**Table of mean nearest-neighbour distance, effective hole mass and effective electron mass for crystals of space group Imm2**

For each of 10 crystals of space group Imm2, the following table gives the mean nearest-neighbour distance, effective hole mass and effective electron mass as calculated with PBEsol in Quantum ESPRESSO 7.5.

| crystal | mean nearest-neighbour distance (Å) | hole mass (mₑ) | electron mass (mₑ) |
|---|---|---|---|
| B3Sb2As | 2.136 | 0.2 | 0.30 |
| Ca3MgCdO5 | 2.282 | 1.7 | 0.38 |
| Zn3Hg2SeS4 | 2.384 | 0.2 | 0.07 |
| AlGaInN3 | 1.964 | 0.4 | 0.15 |
| Ga5As3P2 | 2.386 | 0.1 | 0.06 |
| Al3Ga2P4N | 2.200 | 0.4 | 0.43 |
| Sc3AlN4 | 2.043 | 0.4 | 0.44 |
| AlGa2SbAs2 | 2.499 | 0.1 | 0.04 |
| MgCd2SeS2 | 2.490 | 0.4 | 0.15 |
| Al5P4N | 2.184 | 0.4 | 0.41 |

At the upper end of the range of mean nearest-neighbour distance lies AlGa2SbAs2 with 2.499 Å, and at the lower end AlGaInN3 with 1.964 Å. Crystals with a larger effective electron mass tend to have a smaller mean nearest-neighbour distance. This does not hold for Al3Ga2P4N compared with AlGaInN3. With a larger effective electron mass, 0.43 mₑ versus 0.15 mₑ, Al3Ga2P4N nonetheless has a larger mean nearest-neighbour distance, 2.200 Å versus 1.964 Å.